# Band gaps of crystals of space group P-3m1 that contain selenium

This table lists the band gaps of 13 crystals of space group P-3m1 that contain selenium, which I calculated with HSE06 in VASP 6.6.1. The structures used here had already been relaxed with r2SCAN. The mean atomic mass is not a result of the calculations. It follows directly from each formula. Not every crystal here is known to be makeable. The calculations do not settle this, and some of the structures exist only on paper.

| crystal | mean atomic mass (u) | band gap (eV) |
|---|---|---|
| SnPb2Te2Se | 145 | 0.689 |
| La2Se3 | 103 | 2.573 |
| Pb3TeSe2 | 151 | 0.979 |
| SrAg2Se2 | 92 | 1.490 |
| SrCa2Se3 | 67 | 3.027 |
| Ge2SnTe2Se | 100 | 0.168 |
| Cd2TeSe | 108 | 0.000 |
| Cd3Se2S | 88 | 0.542 |
| MgZn2Se3 | 65 | 0.642 |
| Pb3SeS2 | 127 | 0.898 |
| Cd2SnTe2Se | 113 | 0.000 |
| SnPb2Se3 | 128 | 0.456 |
| Zn3TeSe2 | 80 | 0.000 |

Averaged over the 6 crystals that contain tellurium, the band gap is 0.306 eV. For the rest it is 1.375 eV. Across this table, the band gap shows no clear dependence on the mean atomic mass.